## Calculated values of band gaps for a set of crystals of four elements

We ran HSEsol calculations in VASP for 7 crystals of four elements, and the table shows the resulting band gaps. Structure relaxation was done in an earlier step, using PBE. No calculation was needed for the mean atomic mass, because it is set by the formula of each crystal.

```
crystal      structure  band gap (eV)  mean atomic mass (u)
AlGa2SbP2         P3m1           0.34                  58.4
HgPbTeSe           R3m           0.58                 153.6
Cu2HgSiSe4         I-4           1.00                  84.0
AlGa3As2P2          Cm           1.82                  56.0
Cs4TaBiBr12      P-3m1           1.82                 104.5
BaTi2PbO6         Pmm2           3.52                  53.6
ZrSiN2O             Cc           4.58                  32.7
```

As a rule of thumb for this set, the higher the mean atomic mass, the smaller the band gap, with some exceptions. The trend does not hold for Cs4TaBiBr12 and AlGa2SbP2. Cs4TaBiBr12 has a higher mean atomic mass than AlGa2SbP2 (104.5 u and 58.4 u). Its band gap of 1.82 eV is still larger than the 0.34 eV of AlGa2SbP2.